## Formation energy, elastic constant C12 and elastic constant C33 across a set of crystals that contain germanium

We have now calculated the formation energy, elastic constant C12 and elastic constant C33 for 12 crystals that contain germanium, using MACE-MPA-0 in MACE, and the results are collected in the table.

| crystal | formation energy (eV/atom) | C12 (GPa) | C33 (GPa) |
|---|---|---|---|
| Pd2Ru2SiGe (P-6m2) | -0.2043 | 327 | 383.88 |
| ZnGa2GeO6 (P-6m2) | -1.6332 | 218 | 69.94 |
| Al2GeSnO6 (R3) | -2.1812 | 147 | 213.73 |
| WMoSi2Ge2 (P4mm) | -0.2205 | 136 | 396.24 |
| ZnGeN2 (R-3m) | 0.2009 | 132 | 352.41 |
| Pd6SiGe2 (P-6) | -0.5862 | 124 | 155.06 |
| Mn3Ga2Co6Ge (P-3m1) | -0.2611 | 115 | 369.59 |
| GdCo2SiGe (I4mm) | -0.7074 | 75 | 193.05 |
| CdCu2GeO4 (P-3m1) | -0.9093 | 62 | 278.02 |
| LaGaGe (P-6m2) | -0.7441 | 44 | 118.73 |
| NbGe2Sb (R3m) | 0.0680 | 41 | 44.31 |
| GeSn4 (R-3m) | 0.0362 | 29 | 55.94 |

- ZnGeN2 comes out on top for formation energy with 0.2009 eV/atom, while Al2GeSnO6 sits at the bottom with -2.1812 eV/atom.
- Knowing the formation energy of a crystal in this table tells us little about its elastic constant C12.
- If we take only the 3 crystals that contain oxygen, their mean formation energy is -1.5746 eV/atom, while the rest of the table averages -0.2687 eV/atom.